**Table of lattice parameter a and density of states near the Fermi level for crystals with the cubic perovskite structure**

Listed below are 9 crystals with the cubic perovskite structure with their lattice parameter a and density of states near the Fermi level, as obtained from PBEsol calculations in Quantum ESPRESSO.

```
crystal,a (Å),DOS within 0.2 eV of the Fermi level (states/eV per atom)
BaVO3,3.898,0.347
NbPbO3,4.039,0.393
LaCoO3,3.784,0.830
MgNbO3,3.960,0.278
LaMnO3,3.845,0.233
LaFeS3,4.507,0.749
RbHgBr3,5.517,0.176
BaFeO3,3.891,0.216
BaMoO3,4.013,0.370
```

The highest density of states near the Fermi level in the table is found for LaCoO3 (0.830 states/eV per atom), the lowest for RbHgBr3 (0.176 states/eV per atom). The lattice parameter a and the density of states near the Fermi level appear to be unrelated for the crystals listed here. When the table is divided into the 3 crystals that contain lanthanum and the rest, mean values of the density of states near the Fermi level of 0.604 states/eV per atom and 0.297 states/eV per atom are found.